Crystals that contain iodine: minimum direct gap and Young's modulus

For this part of the report, 18 crystals that contain iodine were calculated with rVV10 in the unnamed plane-wave code, and their minimum direct gap and Young's modulus are given in the table.

| crystal | minimum direct gap (eV) | Young's modulus (GPa) |
|---|---|---|
| MgI2 (P4_2/nmc) | 2.944 | 17 |
| CdI2 (R-3m) | 2.055 | 23 |
| TeH2C6S2I2 (P-1) | 0.484 | 17 |
| CdI2 (CdI2 type) | 2.075 | 23 |
| PTeI (P3m1) | 0.769 | 44 |
| SnPb2I6 (P-3m1) | 1.781 | 21 |
| Ge3SnI8 (R-3m) | 1.678 | 22 |
| PbH9C3I (P2_1/m) | 2.790 | 12 |
| PbI2 (P3m1) | 1.972 | 20 |
| H2C9S2I2N2 (P-1) | 1.385 | 19 |
| AsTeI (P3m1) | 0.963 | 40 |
| CdI2 (P6_3mc) | 2.056 | 23 |
| HgH4C3I2N (P-1) | 1.929 | 13 |
| ZnI2 (P4_2/nmc) | 1.939 | 23 |
| CdGe2I6 (P-3m1) | 1.909 | 24 |
| CdI2 (P3m1) | 2.081 | 23 |
| CdI2 (P4_2/nmc) | 1.690 | 16 |
| HgI2 (P4_2/nmc) | 0.780 | 14 |

The Young's modulus ranged from 12 GPa for PbH9C3I to 44 GPa for PTeI. No clear relation between Young's modulus and minimum direct gap could be seen in this table. For the 3 crystals that contain tellurium, the mean Young's modulus came to 34 GPa, compared with 20 GPa for all the others. The series ZnI2 23 GPa, CdI2 (P4_2/nmc) 16 GPa, HgI2 14 GPa replaced one element by the member below it in the same group, and each replacement lowered the Young's modulus.